My calculations with PET-OMat-S in UPET gave the mean nearest-neighbour distance and density of the 11 crystals that contain tantalum shown in the table. Unlike the other columns, the mean atomic mass comes from the formula and not from the calculations.

| crystal | structure | mean nearest-neighbour distance (Å) | density (g/cm³) | mean atomic mass (u) |
|---|---|---|---|---|
| Ta3NbMo4 | P4/mmm | 2.7984 | 12.54 | 127.4 |
| Ta2C | R-3m | 2.1825 | 14.71 | 124.6 |
| Ta7NbC2N2 | Pm | 2.1811 | 14.17 | 117.6 |
| Hf6TaB7 | C2/m | 2.3745 | 11.43 | 94.8 |
| Ta2VC3 | P-6 | 2.1162 | 10.97 | 74.8 |
| TaNbC2 | P-6 | 2.1500 | 10.03 | 74.5 |
| TiTa2C3 | I4/mmm | 2.1812 | 11.29 | 74.3 |
| ZrTaC2 | P4/nmm | 2.2432 | 10.19 | 74.0 |
| Zr2TaVSi4 | Pmm2 | 2.6183 | 6.55 | 65.8 |
| Ce3TaCl3O6 | P6_3/m | 2.3182 | 6.49 | 61.8 |
| Ti2TaNb3N6 | Cm | 2.1279 | 8.34 | 53.3 |

For these crystals, knowing the mean atomic mass does not tell me much about the mean nearest-neighbour distance.